### Results: minimum optical phonon frequency and lattice parameter a of crystals of space group I2_12_12_1

Below are the minimum optical phonon frequency and lattice parameter a of 11 crystals of space group I2_12_12_1. Every value was computed with PET-OMat-S using UPET 0.3.1.

```
crystal   min. optical phonon at Γ (cm⁻¹)   a (Å)
GaSbAsN                               -77  4.9847
ZnSnTeC                                74  5.3677
GeSn2C                                 55  5.6437
GaCuAsCl                               12  5.7278
MgSiAsP                                94  5.8106
InCuPI                                 49  5.8145
InCuTeS                                55  5.9270
AlAgTeS                                19  5.9430
MgSnAsP                                74  6.0018
MgSnBiP                                54  6.0401
MgSnSbP                                63  6.1266
```

- We see no consistent pattern between the minimum optical phonon frequency and the lattice parameter a among these entries.
- The series MgSnAsP 6.0018 Å, MgSnSbP 6.1266 Å, MgSnBiP 6.0401 Å changes a single element down a group, but the lattice parameter a does not move in one direction along it.
- The lattice parameter a is largest for MgSnSbP and smallest for GaSbAsN, at 6.1266 Å and 4.9847 Å respectively.

Negative values in the phonon table stand for imaginary frequencies, which means the structure is not stable in this form.